The table lists the change in volume per atom and distance to the site's neighbours of 11 point defects in crystals that contain iron, all calculated with CHGNet 0.3.0 in the chgnet package.

| crystal | crystal structure | defect | change in volume (%) | mean distance to neighbours (Å) |
|---|---|---|---|---|
| FeNiPt | P3m1 | 11.1% Co, −1% biaxial strain in the (0001) plane | 0.0 | 2.5999 |
| FeNi3 | Cu3Au type | 11.1% Ti | 0.8 | 2.5241 |
| Fe2N | P-31m | 5.56% Al | 0.5 | 1.9205 |
| Fe2P | P-62m | 5.56% Ni | 0.2 | 2.6934 |
| AlFeBi2O6 | R3 | Ti-doped, cell of 40 atoms | −1.6 | 2.0536 |
| MnIn2FeO6 | P-6m2 | 16.7% Cl | 19.6 | 2.8546 |
| Ga3Fe | P4_2/mnm | 25% Mn | −0.5 | 2.4865 |
| LaFe4Sb12 | Im-3 | 12.5% Co | −0.3 | 2.5584 |
| FeB4 | Pnnm | 6.25% P | 6.5 | 1.9352 |
| FeSi | P2_13 | 25% Co | 0.0 | 2.5418 |
| Fe5SiB2 | I4/mcm | C-doped, cell of 32 atoms | −0.4 | 2.0917 |

No crystal in the table exceeds MnIn2FeO6 with 16.7% Cl in distance to the site's neighbours (2.8546 Å), and none falls below Fe2N with 5.56% Al (1.9205 Å). Ordering the crystals by change in volume per atom does not bring the distance to the site's neighbours into any recognisable order.